### Calculated mean nearest-neighbour distance and density of states near the Fermi level of films that contain vanadium

Here are 13 films that contain vanadium with their mean nearest-neighbour distance and density of states near the Fermi level. Every value was computed with PBE, and the runs were done in VASP 6.6.1.

| crystal | crystal structure | film | mean nearest-neighbour distance (Å) | DOS within 0.2 eV of the Fermi level (states/eV per atom) |
|---|---|---|---|---|
| V3CN2(10-10) | P-3m1 | 5.1 Å | 1.8730 | 0.6 |
| ScVC2(11-20) | R-3m | 6.1 Å | 1.9871 | 0.3 |
| NbVC2(110) | P4/mmm | 6.5 Å | 2.0972 | 0.6 |
| TiVSi3Ge(100) | C2 | 6.2 Å | 2.5032 | 0.7 |
| VWN2(100) | Imm2 | 8.5 Å | 2.0621 | 0.4 |
| VMoAs2(10-10) | P-3m1 | 8.6 Å | 2.4534 | 1.0 |
| VMo4(010) | Fmmm | 6.7 Å | 2.6438 | 1.2 |
| TiVSi4(001) | P2/c | 4.1 Å | 2.4198 | 0.7 |
| VW3Si8(010) | Immm | 3.9 Å | 2.5000 | 1.1 |
| TiVO4(100) | Cmmm | 13.0 Å | 1.8452 | 0.3 |
| VCrBC(110) | – | 8 Å, Cr at the surface | 2.0125 | 0.7 |
| NbVO4(100) | I-4m2 | 7.8 Å | 1.9092 | 0.4 |
| VW2Si4Ge2(010) | Fmmm | 4.0 Å | 2.5225 | 1.2 |

The mean nearest-neighbour distance spans from 1.8452 Å for TiVO4(100) up to 2.6438 Å for VMo4(010). There is a general tendency for a higher density of states near the Fermi level to come with a larger mean nearest-neighbour distance, with some exceptions. An exception to this trend shows up with ScVC2(11-20) and V3CN2(10-10). Although ScVC2(11-20) has the larger mean nearest-neighbour distance of the two (1.9871 Å against 1.8730 Å), its density of states near the Fermi level is lower, at 0.3 states/eV per atom against 0.6 states/eV per atom. A nearly equal mean nearest-neighbour distance, 2.5032 Å for TiVSi3Ge(100) and 2.5000 Å for VW3Si8(010), does not mean a similar density of states near the Fermi level: here it is 0.7 states/eV per atom against 1.1 states/eV per atom.